## Maximum zone-centre phonon frequency without LO shift, minimum optical phonon frequency, volume per atom and elastic constant C12 computed for a set of crystals that contain antimony

The table lists the maximum zone-centre phonon frequency without LO shift, minimum optical phonon frequency, volume per atom and elastic constant C12 of 8 crystals that contain antimony, calculated with GFN1-xTB in tblite.

| crystal | max. phonon at Γ, no LO shift (cm⁻¹) | min. optical phonon at Γ (cm⁻¹) | volume per atom (Å³) | C12 (GPa) |
|---|---|---|---|---|
| Ga5SbAs6 (P31m) | 239.9 | 45 | 24.94 | 61.6 |
| Ga4SbAsP2 (P-42m) | 287.2 | 59 | 24.35 | 50.4 |
| Mo6SbSe8 (R-3) | 289.1 | 66 | 21.07 | 36.5 |
| Ga4SbAs2P (I-42m) | 300.7 | 54 | 24.72 | 45.6 |
| AlGa4SbAs4 (I-4m2) | 325.7 | 31 | 24.53 | 30.3 |
| Al4SbAsP2 (I-42m) | 394.1 | 63 | 22.16 | 58.0 |
| Al3Ga3SbP5 (P3m1) | 458.4 | 27 | 22.63 | 56.8 |
| Ga2InSbN4 (P-42m) | 548.9 | 70 | 14.12 | 83.7 |

Crystals with a higher minimum optical phonon frequency mostly had a smaller volume per atom. Against this tendency, the volume per atom of Ga4SbAs2P (24.72 Å³) was larger than that of Al3Ga3SbP5 (22.63 Å³), even though its minimum optical phonon frequency was higher (54 cm⁻¹ against 27 cm⁻¹). At 24.94 Å³, Ga5SbAs6 showed the largest volume per atom of the table. Ga2InSbN4 showed the smallest volume per atom, at 14.12 Å³.